## A table of elastic constant C11, elastic constant C33 and elastic constant C13 for crystals that contain magnesium

For 7 crystals that contain magnesium we list here the elastic constant C11, elastic constant C33 and elastic constant C13, which were obtained from calculations with AM05, carried out in SIESTA.

| crystal | structure | C11 (GPa) | C33 (GPa) | C13 (GPa) |
|---|---|---|---|---|
| MgZnO2 | P3m1 | 205 | 143 | 99 |
| SrMg2N2 | P4mm | 176 | 140 | 40 |
| MgHgS2 | R3m | 85 | 83 | 37 |
| MgSn2As2 | R-3m | 100 | 71 | 34 |
| BaMg2Bi2 | P-3m1 | 66 | 61 | 21 |
| NaMgBi | P4/nmm | 57 | 43 | 12 |
| RbMg4As2P | P4/mmm | 83 | 39 | 6 |

The elastic constants C11 range from 57 GPa for NaMgBi up to 205 GPa for MgZnO2. The elastic constant C33 and the elastic constant C11 tend to go together: where the elastic constant C33 is higher, the elastic constant C11 is mostly higher as well. A departure from this tendency is seen for MgHgS2 and MgSn2As2. Of the two, MgHgS2 has the higher elastic constant C33, 83 GPa compared with 71 GPa, whereas its elastic constant C11, 85 GPa, is lower than the 100 GPa of MgSn2As2.